For 13 crystals that contain gallium, the table gives the band gaps as calculated with HSE03 in the unnamed code. Structures were not relaxed with the method used here but earlier, with LDA. Only the formula is needed for the mean atomic mass, so it does not depend on the calculations.

| crystal | structure | mean atomic mass (u) | band gap (eV) |
|---|---|---|---|
| Ga2O3 | R-3c | 37 | 4.7 |
| GaAlN2 | P-4m2 | 31 | 4.1 |
| AlGa2N3 | P6_3mc | 35 | 3.8 |
| Al3GaInN5 | R3m | 34 | 3.7 |
| ScGa2N3 | P3m1 | 38 | 3.4 |
| Y3GaInN5 | R3m | 52 | 2.1 |
| Lu3GaInN5 | R3m | 78 | 2.1 |
| GaAlP2 | P-4m2 | 40 | 2.1 |
| Sc3GaInN5 | R3m | 39 | 2.0 |
| GaAlAs2 | P-4m2 | 62 | 1.8 |
| Ga2InN3 | P3m1 | 49 | 1.3 |
| GaAlSb2 | P-4m2 | 85 | 1.0 |
| Ga2BiN3 | P3m1 | 65 | 0.2 |

A higher mean atomic mass mostly goes with a smaller band gap in this table. The tendency does not hold for Lu3GaInN5 and Ga2InN3: Lu3GaInN5 has the higher mean atomic mass, 78 u against 49 u, but a larger band gap, 2.1 eV against 1.3 eV. Of all the crystals listed, Ga2O3 has the largest band gap (4.7 eV) and Ga2BiN3 the smallest (0.2 eV).